**Calculated density of states near the Fermi level, degree of spin polarisation near the Fermi level and maximum atomic spin moment for crystals that contain ruthenium**

For 7 crystals that contain ruthenium, the table gives the density of states near the Fermi level, degree of spin polarisation near the Fermi level and maximum atomic spin moment as calculated with MS2 in VASP 6.6.1. The crystal structures were relaxed beforehand with PBEsol, a different method from the one used for these values.

```json
[
  {"crystal": "La2AlRuO6 (I4/m)", "DOS within 0.2 eV of the Fermi level (states/eV per atom)": 0.343, "degree of spin polarisation (%)": 96.8, "max. spin moment of an atom (μB)": 0.741},
  {"crystal": "ZrRuPb2O6 (Amm2)", "DOS within 0.2 eV of the Fermi level (states/eV per atom)": 0.204, "degree of spin polarisation (%)": 86.6, "max. spin moment of an atom (μB)": 1.354},
  {"crystal": "Ba2TaRuO6 (P4/mmm)", "DOS within 0.2 eV of the Fermi level (states/eV per atom)": 0.205, "degree of spin polarisation (%)": 70.6, "max. spin moment of an atom (μB)": 0.792},
  {"crystal": "Co3Cu2Ru (Pmmm)", "DOS within 0.2 eV of the Fermi level (states/eV per atom)": 0.815, "degree of spin polarisation (%)": 40.3, "max. spin moment of an atom (μB)": 1.877},
  {"crystal": "FeRu (P4/nmm)", "DOS within 0.2 eV of the Fermi level (states/eV per atom)": 0.948, "degree of spin polarisation (%)": 4.3, "max. spin moment of an atom (μB)": 2.290},
  {"crystal": "Co3Ni3Ru2 (P-4m2)", "DOS within 0.2 eV of the Fermi level (states/eV per atom)": 0.819, "degree of spin polarisation (%)": 0.5, "max. spin moment of an atom (μB)": 1.805},
  {"crystal": "CoNiPtRu (Pmmm)", "DOS within 0.2 eV of the Fermi level (states/eV per atom)": 1.016, "degree of spin polarisation (%)": 0.3, "max. spin moment of an atom (μB)": 2.075}
]
```

Of all the crystals listed, FeRu has the largest maximum atomic spin moment (2.290 μB) and La2AlRuO6 the smallest (0.741 μB). On the whole, the density of states near the Fermi level is higher where the maximum atomic spin moment is larger. Compare ZrRuPb2O6 with La2AlRuO6. The maximum atomic spin moment of ZrRuPb2O6 is larger (1.354 μB against 0.741 μB), while its density of states near the Fermi level is lower (0.204 states/eV per atom against 0.343 states/eV per atom).